This table brings together 11 crystals that contain arsenic and reports their mean nearest-neighbour distance and formation energy, which we compute with SevenNet-0 in SevenNet 0.13.0. The mean atomic mass does not come from the calculations but follows directly from the formula.

```
crystal            mean nearest-neighbour distance (Å)  formation energy (eV/atom)  mean atomic mass (u)
Bi4AsTe4I (C2/m)                                  3.09                       −0.23                 154.8
La2GaNi2As (Imm2)                                 2.67                       −0.81                  90.0
In5As3P2 (R3m)                                    2.61                       −0.22                  86.1
MoAs (I4_1md)                                     2.56                       −0.16                  85.4
Al3Ga3Sb2As4 (Cm)                                 2.51                       −0.33                  69.4
CrNiAs (P-62m)                                    2.43                       −0.27                  61.9
Ga2AsP (F-43m)                                    2.41                       −0.39                  61.3
Al2GaAsP2 (Imm2)                                  2.40                       −0.54                  43.4
Ga3AsP2 (P3m1)                                    2.39                       −0.40                  57.7
Ga2In3As3N2 (R3m)                                 2.29                        0.06                  73.7
BAsO4 (P3_121)                                    1.52                       −1.67                  25.0
```

On the whole, the mean atomic mass grows with the mean nearest-neighbour distance: where the mean nearest-neighbour distance is larger, the mean atomic mass is mostly higher too. Ga2AsP and Ga2In3As3N2 run against this trend: Ga2AsP has the larger mean nearest-neighbour distance (2.41 Å against 2.29 Å), yet its mean atomic mass is lower, 61.3 u against 73.7 u. Of all entries, Bi4AsTe4I shows the largest mean nearest-neighbour distance (3.09 Å), while BAsO4 shows the smallest (1.52 Å).

Whether all of these crystals can be made is a question that calculations of this kind do not answer, and some of them exist only on paper.